# Volume per atom and formation energy of crystals of space group P4/mmm

Here we have 14 crystals of space group P4/mmm. For each one, the volume per atom and formation energy were calculated with PET-OMat-S in UPET 0.3.1.

```
crystal   volume per atom (Å³)  formation energy (eV/atom)
K2BrCl                  35.293                     -1.9784
NaSbTe2                 30.693                     -0.3604
In2PN                   17.311                      0.4139
TiTaMo2                 16.365                     -0.1030
FeAgPd6                 15.266                     -0.0804
Al2CuAg                 15.166                     -0.0564
Mn2CdNi                 14.861                      0.1158
Ti2NiMo                 14.745                     -0.2784
Mn3Zn4W                 14.099                      0.1657
YInN2                   14.033                     -0.7386
V2FeRu                  12.814                     -0.1878
Al3Ni2Rh                12.559                     -0.7829
YSc7N8                  11.975                     -1.9168
TaMoC2                  10.838                     -0.2462
```

Put the formation energy next to the volume per atom. No clear pattern shows up in this set. K2BrCl has the largest volume per atom here, 35.293 Å³. TaMoC2 has the smallest, 10.838 Å³.